**Calculated densities of states near the Fermi level of crystals that contain gold**

Calculations with r2SCAN, run in VASP, supplied the densities of states near the Fermi level of the 17 crystals that contain gold collected in the table below. All values refer to crystal structures that were relaxed beforehand with PBE. Unlike the other columns, the mean atomic mass needs no calculation of this kind, since it comes straight from the formula. Calculations of this kind cannot tell whether all of these crystals can actually be made, and some of them exist only on paper.

| crystal | structure | mean atomic mass (u) | DOS within 0.2 eV of the Fermi level (states/eV per atom) |
|---|---|---|---|
| Rb2InAuI6 | P4/mmm | 124.4 | 0.10 |
| InAgAu2 | P-6m2 | 154.2 | 0.24 |
| AuSbS2 | R-3m | 95.7 | 0.25 |
| AlAgAu | R3m | 110.6 | 0.27 |
| AgAu2Sb | P-6m2 | 155.9 | 0.31 |
| InAu4Ge | P-6m2 | 162.6 | 0.31 |
| Mg2ZnAu3 | R-3m | 117.5 | 0.33 |
| InAgAu3Bi | P-6m2 | 170.4 | 0.36 |
| LaAlAu3Ge | P2/m | 138.2 | 0.37 |
| In2AuPtGe2 | R-3m | 127.8 | 0.38 |
| InAu | Cmmm | 155.9 | 0.38 |
| AuPdSi2 | Cmcm | 89.9 | 0.39 |
| Au2PbSb2 | Cmcm | 168.9 | 0.51 |
| NiAu2Sn | F-43m | 142.8 | 0.54 |
| In4CoAu | R-3m | 119.2 | 0.58 |
| MnNi2Au | Pmm2 | 92.3 | 0.70 |
| MnCo2Au | Pmm2 | 92.4 | 0.83 |

No consistent relation between the mean atomic mass and the density of states near the Fermi level emerges from these values.